# A table of formation energy, elastic constant C12, transverse speed of sound and elastic constant C33 for crystals of space group P4/mmm

In this example we computed the formation energy, elastic constant C12, transverse speed of sound and elastic constant C33 of 10 crystals of space group P4/mmm. Every calculation used PBEsol and was run in VASP.

| crystal | formation energy (eV/atom) | C12 (GPa) | transverse speed of sound (km/s) | C33 (GPa) |
|---|---|---|---|---|
| NaBi | −0.3143 | 10.62 | 1.57 | 51 |
| NbSF2 | −2.0617 | 18.08 | 3.61 | 351 |
| Ca2TaAlO6 | −3.1068 | 90.48 | 4.43 | 324 |
| AlRh2Mo | −0.6263 | 102.22 | 3.79 | 364 |
| ScPb2SbO6 | −1.9101 | 113.83 | 3.18 | 295 |
| Rb2Zr2O5 | −2.7790 | 128.08 | 2.88 | 103 |
| LuTiN2 | −1.8613 | 148.68 | 4.36 | 526 |
| TaNb2Mo3 | −0.1536 | 148.98 | 2.87 | 419 |
| TaMo3 | −0.1265 | 165.61 | 3.08 | 459 |
| NbMo3 | −0.0883 | 221.44 | 3.34 | 461 |

Looking down the elastic constant C12 column, we found the largest value for NbMo3 (221.44 GPa) and the smallest for NaBi (10.62 GPa). As a rule, a higher elastic constant C33 went along with a higher elastic constant C12 in this table. The rule was a tendency, and it had exceptions. Not all crystals followed this. Compared with Rb2Zr2O5, NbSF2 had a higher elastic constant C33, 351 GPa against 103 GPa, and still a lower elastic constant C12, 18.08 GPa against 128.08 GPa. Among the crystals, 4 contain molybdenum. Their mean elastic constant C12 was 159.56 GPa, while the others had a mean elastic constant C12 of 84.96 GPa.